Results for crystals that contain germanium: effective hole mass and mean nearest-neighbour distance

The table below lists the effective hole mass and mean nearest-neighbour distance of 8 crystals that contain germanium, all of which I calculated with AM05 in VASP.

```
crystal         structure  hole mass (mₑ)  mean nearest-neighbour distance (Å)
HfPdGe       half-Heusler             0.4                                2.620
GeC3O8                 C2             2.1                                1.409
Ge3SnTe4               Cm             0.1                                2.865
Zr4PdPt3Ge4         P-43m             0.4                                2.643
ZrGeSn2O8            Pmm2             1.7                                1.994
TiGeO3               P4mm             0.6                                1.903
CaGeN2               R-3m             0.8                                1.901
ZrHfGe2O6             R3m             1.5                                1.988
```

Of all the crystals in the table, GeC3O8 has the largest effective hole mass (2.1 mₑ) and Ge3SnTe4 the smallest (0.1 mₑ). When I compared the effective hole mass with the mean nearest-neighbour distance, a larger effective hole mass was most of the time linked to a smaller mean nearest-neighbour distance. An example that breaks the pattern is ZrGeSn2O8 compared with TiGeO3. Its effective hole mass (1.7 mₑ) is larger than that of TiGeO3 (0.6 mₑ), and still its mean nearest-neighbour distance (1.994 Å) is larger than the 1.903 Å of TiGeO3. Averaged over the 4 crystals that contain oxygen, the effective hole mass is 1.5 mₑ. For the remaining crystals the average is 0.4 mₑ.